## Bulk modulus, maximum zone-centre phonon frequency without LO shift and elastic constant C33 of crystals that contain molybdenum

For 11 crystals that contain molybdenum, the bulk modulus, maximum zone-centre phonon frequency without LO shift and elastic constant C33 were calculated with HSE06 using the unnamed code, and the results are given below. Unlike the other columns, the mean atomic mass was obtained from the formula alone.

| crystal | structure | bulk modulus (GPa) | max. phonon at Γ, no LO shift (cm⁻¹) | mean atomic mass (u) | C33 (GPa) |
|---|---|---|---|---|---|
| AlCu2Mo | P4/mmm | 172 | 301.7 | 62.5 | 198.83 |
| Ti2AlMo | P4/mmm | 148 | 321.4 | 54.7 | 223.61 |
| Al5Mo | R32 | 129 | 411.8 | 38.5 | 296.45 |
| NbMoSi | P-62m | 241 | 464.8 | 72.3 | 367.52 |
| NbVMo2 | P4/mmm | 241 | 289.3 | 83.9 | 403.26 |
| Pt4Mo | I4/m | 295 | 176.6 | 175.3 | 422.15 |
| Cu2Mo | P6/mmm | 192 | 254.7 | 74.3 | 441.09 |
| TaW2Mo3 | P4/mmm | 290 | 276.1 | 139.4 | 513.84 |
| VMo7 | P4/mmm | 281 | 295.4 | 90.3 | 524.54 |
| Ti3MoN4 | P-6m2 | 318 | 606.7 | 36.9 | 868.52 |
| V3MoN4 | P-6m2 | 386 | 706.0 | 38.1 | 1013.39 |

Crystals with a higher bulk modulus mostly had a higher elastic constant C33 as well. AlCu2Mo was an exception when compared with Al5Mo. Its bulk modulus was higher, 172 GPa against 129 GPa, and yet its elastic constant C33 was lower, 198.83 GPa against 296.45 GPa. A further case was recorded for Pt4Mo and VMo7: although the bulk modulus of Pt4Mo (295 GPa) was higher than that of VMo7 (281 GPa), the elastic constant C33 of Pt4Mo (422.15 GPa) was lower than that of VMo7 (524.54 GPa). Of the entries, 3 contain aluminium. Their mean elastic constant C33 was 239.63 GPa, compared with 569.29 GPa for the others. At 1013.39 GPa, V3MoN4 showed the highest elastic constant C33 of the table. AlCu2Mo showed the lowest elastic constant C33, at 198.83 GPa.